Using PBE+SOC in SIESTA, we obtained the band gaps of 16 crystals that contain indium. The table shows them. Structural relaxation was done separately, with PBE. Unlike the other columns, the mean atomic mass needs no calculation. The formula gives it.

```
crystal              mean atomic mass (u)  band gap (eV)
Al2GaInN4 (Pm)                         37           1.67
InAlN2 (Pmn2_1)                        42           1.07
InAlN2 (P3m1)                          42           0.98
GaIn3P4 (P-43m)                        67           0.72
AlInAsP (P3m1)                         62           0.68
In4Te2SeS (Pm)                        103           0.67
Cs2InBiBrCl5 (I4mm)                    85           0.54
Cs2InBiCl6 (Fm-3m)                     80           0.40
In4AsP3 (Amm2)                         78           0.20
Cs4VInP4 (I222)                        82           0.17
InCuAg2 (Pmm2)                         99           0.00
Al2GaInSb4 (Cm)                        91           0.00
AlIn4Sb4As (P1)                       105           0.00
In4AsN3 (Amm2)                         72           0.00
InCdAgSb2 (Cmc2_1)                    116           0.00
MgIn3 (Cu3Au type)                     92           0.00
```

Crystals with a higher mean atomic mass tend to have a smaller band gap. Compare In4Te2SeS with In4AsN3. The mean atomic mass of In4Te2SeS is higher, at 103 u against 72 u. But its band gap is larger, at 0.67 eV against 0.00 eV. In4Te2SeS and AlIn4Sb4As nearly match in mean atomic mass: 103 u against 105 u. In band gap they do not: 0.67 eV against 0.00 eV.